Calculated band gaps of crystals that contain aluminium

This table gives calculated band gaps for 7 crystals that contain aluminium. The method is SCAN, and the calculations were done in VASP 6.6.1. The structures were relaxed with a different method, PBEsol, before these calculations. No calculation lies behind the mean atomic mass. It follows directly from the formula.

<table>
<tr><th>crystal</th><th>structure</th><th>band gap (eV)</th><th>mean atomic mass (u)</th></tr>
<tr><td>Al2SbAs</td><td>R3m</td><td>0.79</td><td>63</td></tr>
<tr><td>La3TiAl2O9</td><td>P4/mmm</td><td>0.00</td><td>44</td></tr>
<tr><td>InAlN2</td><td>P3m1</td><td>1.31</td><td>42</td></tr>
<tr><td>Al2GaInSbAs5</td><td>Cm</td><td>0.42</td><td>73</td></tr>
<tr><td>Al2Ga</td><td>I4/mmm</td><td>0.00</td><td>41</td></tr>
<tr><td>La2ScAlO6</td><td>Fm-3m</td><td>3.71</td><td>45</td></tr>
<tr><td>NbAlRh2</td><td>P4/mmm</td><td>0.00</td><td>81</td></tr>
</table>

Between the mean atomic mass and the band gap, this table shows no clear connection.